Values of band gap, density and lattice parameter a for 6 crystals of space group P-4m2 that contain antimony. They were calculated in GPAW 26.7.0 with MS2. The column for mean atomic mass is not computed. It is taken from the chemical formula.

```
crystal	band gap (eV)	density (g/cm³)	mean atomic mass (u)	a (Å)
InAlSb2	1.0	5.063	96	4.472
GaAlSb2	0.8	4.892	85	4.341
Al2SbAs	1.1	4.003	63	4.187
Ga2SbAs	0.2	5.432	84	4.173
GaBSb2	0.0	5.913	81	3.967
AlSbP2	0.0	3.575	53	3.939
```

There is a tendency here. Crystals with a larger lattice parameter a usually have a larger band gap. InAlSb2 goes against this: its lattice parameter a is larger than that of Al2SbAs (4.472 Å against 4.187 Å), yet its band gap is smaller (1.0 eV against 1.1 eV). Al2SbAs and Ga2SbAs have nearly the same lattice parameter a, 4.187 Å and 4.173 Å. Their band gap differs clearly: 1.1 eV for Al2SbAs, 0.2 eV for Ga2SbAs.